For this table we calculated the density and mean nearest-neighbour distance of 7 crystals of space group P-4m2, using PET-OMat-S+D3(BJ) as implemented in UPET 0.3.1. Unlike the other columns, the mean atomic mass is worked out from the formula alone.

| crystal | density (g/cm³) | mean atomic mass (u) | mean nearest-neighbour distance (Å) |
|---|---|---|---|
| GaInSb2 | 5.580 | 107 | 2.715 |
| GaInAs2 | 5.401 | 84 | 2.524 |
| Ga2SbP | 4.992 | 73 | 2.465 |
| HfGeO4 | 8.194 | 53 | 1.946 |
| B2SbP | 5.041 | 44 | 2.059 |
| HfTi3O8 | 6.128 | 38 | 1.937 |
| TiSiC2 | 3.557 | 25 | 1.936 |

The largest mean nearest-neighbour distance in this set belongs to GaInSb2 (2.715 Å). The smallest belongs to TiSiC2 (1.936 Å). Looking at mean atomic mass and mean nearest-neighbour distance side by side, most crystals with a higher mean atomic mass also show a larger mean nearest-neighbour distance. The trend does not hold for HfGeO4 and B2SbP. HfGeO4 has a higher mean atomic mass than B2SbP (53 u and 44 u). Its mean nearest-neighbour distance of 1.946 Å is still smaller than the 2.059 Å of B2SbP.